Table of elastic constant C44, effective hole mass, bulk modulus and elastic constant C11 for crystals that contain zinc

Here I have collected elastic constant C44, effective hole mass, bulk modulus and elastic constant C11 for 6 crystals that contain zinc. All values were calculated with PBE+D3(BJ), using SIESTA.

| crystal | C44 (GPa) | hole mass (mₑ) | bulk modulus (GPa) | C11 (GPa) |
|---|---|---|---|---|
| ZnSiN2 (R-3m) | 87.79 | 0.661 | 256.96 | 563.13 |
| ZnGeN2 (R-3m) | 55.95 | 0.620 | 204.37 | 442.19 |
| Zn3CdO4 (P-43m) | 49.52 | 0.291 | 154.72 | 173.70 |
| CaZn3O4 (P-43m) | 27.57 | 0.944 | 106.33 | 120.58 |
| ZnHgS2 (P3m1) | 17.35 | 0.233 | 64.17 | 79.78 |
| MgZn3Te2S2 (P3m1) | 16.71 | 0.274 | 54.15 | 82.84 |

Crystals with a higher elastic constant C11 tend to have a larger effective hole mass as well, though not in every case. Compare ZnGeN2 and CaZn3O4: elastic constant C11 442.19 GPa and 120.58 GPa, effective hole mass 0.620 mₑ and 0.944 mₑ. Here the crystal with the higher elastic constant C11 has the smaller effective hole mass, against the trend.